Listed below are 15 films with (11-20) faces that contain sulfur together with their mean nearest-neighbour distance, surface energy and minimum direct gap. These values were obtained from PBE calculations in GPAW.

```
crystal            crystal structure   film  mean nearest-neighbour distance (Å)  surface energy (J/m²)  minimum direct gap (eV)
Be2Cd2TeS3(11-20)               P3m1  3.9 Å                                 2.23                 −0.074                      2.7
LiAlS2(11-20)                    R3m  3.8 Å                                 2.33                  0.111                      3.6
CdHgTeS(11-20)                   R3m  8.9 Å                                 2.61                  0.124                      1.1
GaCuSeS(11-20)                  P3m1  7.9 Å                                 2.35                  0.130                      0.5
SnPb2SeS2(11-20)                P3m1  4.3 Å                                 2.70                  0.139                      1.6
CdHgS2(11-20)                   P3m1  4.2 Å                                 2.48                  0.188                      1.9
ZnHgSeS(11-20)                  P3m1  6.2 Å                                 2.39                  0.209                      1.6
NaBiS2(11-20)                   R-3m  4.1 Å                                 2.59                  0.235                      2.5
Zn2SeS(11-20)                    R3m  3.9 Å                                 2.31                  0.261                      2.6
CuInS2(11-20)                   P3m1  7.9 Å                                 2.34                  0.281                      0.4
BaAg2S2(11-20)                 P-3m1  4.4 Å                                 2.59                  0.344                      1.2
Y2Se2S(11-20)                  P-6m2  8.8 Å                                 2.70                  0.602                      0.8
KYS2(11-20)                     R-3m  8.1 Å                                 2.76                  0.625                      2.5
RbYS2(11-20)                    R-3m  6.1 Å                                 2.82                  0.655                      1.8
Al2CS(11-20)                    P3m1  6.9 Å                                 2.00                  1.083                      1.6
```

The values of surface energy do not follow those of minimum direct gap in any recognizable pattern here. Of the crystals in the table, LiAlS2(11-20) has the largest minimum direct gap, at 3.6 eV, and CuInS2(11-20) has the smallest, at 0.4 eV.